## Computed shear modulus, Debye temperature and lattice parameter a of crystals of space group Pm-3m that contain lead

Computed values of the shear modulus, Debye temperature and lattice parameter a are given for 11 crystals of space group Pm-3m that contain lead. We used LDA within Quantum ESPRESSO.

| crystal | shear modulus (GPa) | elastic Debye temperature (K) | a (Å) |
|---|---|---|---|
| Sc3PbS4 | 51.8 | 393 | 5.31 |
| Sc3GaPb | 39.3 | 301 | 4.93 |
| SnPb3Te4 | 30.4 | 201 | 6.34 |
| SrPb3S4 | 33.5 | 249 | 5.85 |
| Ba3PbSe4 | 23.7 | 207 | 6.39 |
| Pb4SeS3 | 33.7 | 229 | 5.89 |
| Y3PbS4 | 45.6 | 334 | 5.53 |
| YPb3S4 | 22.9 | 206 | 5.76 |
| BaPb3Se4 | 26.4 | 200 | 6.17 |
| Sc3AlPb | 32.0 | 289 | 4.99 |
| ScPb3S4 | 29.7 | 239 | 5.70 |

Among these crystals, the lattice parameter a is largest for Ba3PbSe4 (6.39 Å). It is smallest for Sc3GaPb (4.93 Å). In most cases, the crystals with a higher Debye temperature have a smaller lattice parameter a. Compare Sc3PbS4 with Sc3GaPb. The Debye temperature is higher for Sc3PbS4 (393 K against 301 K). The lattice parameter a is larger for Sc3PbS4 (5.31 Å against 4.93 Å). We separate the 4 crystals that contain scandium from the rest. Their mean lattice parameter a is 5.23 Å, against 5.99 Å for the others.